Here we turn to 11 crystals that contain lanthanum. Their minimum direct gap and density, as listed in the table, come from calculations with PBE performed in VASP 6.6.1. Whether every crystal listed here can actually be made is not something such calculations reveal, and some are known only on paper.

```
crystal	minimum direct gap (eV)	density (g/cm³)
LaAl2BiO6 (I-42m)	2.582	7.461
La2LuAlO6 (P4/mmm)	2.236	7.280
LaGaO3 (Imma)	3.326	6.986
LaZrTaO6 (P312)	4.221	6.381
LaYO3 (Pnma)	4.451	5.922
La4TeS3O4 (Cm)	1.695	5.634
LaScO3 (R3c)	4.213	5.609
La3ScO6 (R-3)	4.034	5.542
NaLaZrTiO6 (P2/m)	2.354	5.121
NaCaLaI6 (P312)	2.840	4.085
La2MgP2Te (P-6m2)	1.561	3.954
```

The minimum direct gap gives little indication of the density here.